Density of states near the Fermi level and work function computed for sheets that contain selenium

The table below gives the density of states near the Fermi level and work function of 8 sheets that contain selenium. All values come from r2SCAN calculations carried out in GPAW. Before these calculations, we relax the crystal structures with LDA.

| crystal | DOS within 0.2 eV of the Fermi level (states/eV per atom) | work function (eV) |
|---|---|---|
| HfSnSe4 | 0.148 | 5.94 |
| ZrSnSe4 | 0.151 | 6.02 |
| Ti2Se3S | 0.198 | 5.42 |
| TiSeS | 0.221 | 5.47 |
| Ga2TeSe2 | 0.232 | 5.41 |
| ReWSe4 | 0.355 | 4.28 |
| TaSnSe4 | 0.376 | 5.30 |
| WSnSe4 | 0.385 | 5.24 |

The work function spans a range from 4.28 eV for ReWSe4 to 6.02 eV for ZrSnSe4. The density of states near the Fermi level and the work function largely run against each other: where the density of states near the Fermi level is higher, the work function is usually smaller.

One exception concerns ZrSnSe4 and HfSnSe4: ZrSnSe4 has the higher density of states near the Fermi level, 0.151 states/eV per atom compared with 0.148 states/eV per atom, but its work function, 6.02 eV, is larger than the 5.94 eV of HfSnSe4. The mean work function is 5.62 eV among the 4 crystals that contain tin and 5.14 eV among the others.